Comparing germanium vacancies in crystals that contain oxygen by maximum atomic spin moment and maximum gap near the Fermi level

The table below lists the maximum atomic spin moment and maximum gap near the Fermi level of 9 germanium vacancies in crystals that contain oxygen, all calculated with r2SCAN in VASP. The crystal structures were relaxed beforehand with PBEsol, a different method from the one used for these values.

| crystal | crystal structure | defect | max. spin moment of an atom (μB) | max. gap near the Fermi level (eV) |
|---|---|---|---|---|
| GeO2 | P3_121 | Ge vacancy, cell of 26 atoms | 0.869 | 1.507 |
| SiGe3N4O2 | P1 | Ge vacancy (site 3 of 3), cell of 29 atoms | 0.705 | 2.045 |
| ZrGe3O8 | Pmmm | Ge vacancy (site 3 of 3), cell of 35 atoms | 0.683 | 1.015 |
| TiGeO4 | I4_1/a | Ge vacancy, cell of 23 atoms | 0.676 | 1.508 |
| GeSnO4 | Pmn2_1 | Ge vacancy, cell of 23 atoms | 0.656 | 1.056 |
| HfSiGe2O8 | Cmmm | Ge vacancy, cell of 23 atoms | 0.599 | 2.496 |
| SiGeO4 | Cmmm | Ge vacancy, cell of 23 atoms | 0.568 | 3.251 |
| Mg2GeSnO6 | R3 | Ge vacancy, cell of 39 atoms | 0.546 | 2.438 |
| Mg2SiGeO6 | R3 | Ge vacancy, cell of 39 atoms | 0.534 | 3.991 |

The Ge vacancy in GeO2 has the largest maximum atomic spin moment in the table, at 0.869 μB, and the Ge vacancy in Mg2SiGeO6 the smallest, at 0.534 μB. Here maximum gap near the Fermi level and maximum atomic spin moment pull in opposite directions. Where the maximum gap near the Fermi level is larger, the maximum atomic spin moment is usually smaller. Not every crystal fits. The Ge vacancy in SiGe3N4O2 has a maximum gap near the Fermi level of 2.045 eV and the Ge vacancy in GeSnO4 one of 1.056 eV, so the maximum gap near the Fermi level of the Ge vacancy in SiGe3N4O2 is larger. Yet the maximum atomic spin moment of the Ge vacancy in SiGe3N4O2 is larger: 0.705 μB against 0.656 μB. Although the maximum gap near the Fermi level of the Ge vacancy in GeO2 (1.507 eV) is close to that of the Ge vacancy in TiGeO4 (1.508 eV), the two differ clearly in maximum atomic spin moment: 0.869 μB for the Ge vacancy in GeO2, 0.676 μB for the Ge vacancy in TiGeO4.